**Computed minimum direct gaps across crystals that contain tellurium**

Listed below are the minimum direct gaps of 10 crystals that contain tellurium. The numbers come from calculations with PBE0 as the method and PySCF as the code. Lattice and atomic positions were taken from an earlier relaxation carried out with PBEsol. The mean atomic mass is given for reference and is obtained from the formula alone.

```
crystal      structure  mean atomic mass (u)  minimum direct gap (eV)
Zn2TeS            P3m1                 72.60                    1.747
In3CuP2Te2       P-4m2                 90.64                    1.226
Sr4Te3S          Pm-3m                 95.67                    3.453
Cd4TeSe3          Pmm2                101.77                    1.778
Cd2TeSe            R3m                107.85                    1.521
HgZnTe2           P3m1                130.29                    1.490
Sn2Pb2Te3Se       C2/m                139.20                    0.700
Pb2TeS            P3m1                143.51                    1.107
Pb2TeS            R-3m                143.51                    1.495
Pb2TeSe           P3m1                155.24                    1.807
```

The largest minimum direct gap in this set belongs to Sr4Te3S (3.453 eV) and the smallest to Sn2Pb2Te3Se (0.700 eV). For this set of crystals, knowing the minimum direct gap says little about the mean atomic mass. Close agreement in minimum direct gap between Cd4TeSe3 and Pb2TeSe, at 1.778 eV and 1.807 eV, is not matched in mean atomic mass, which comes to 101.77 u and 155.24 u respectively.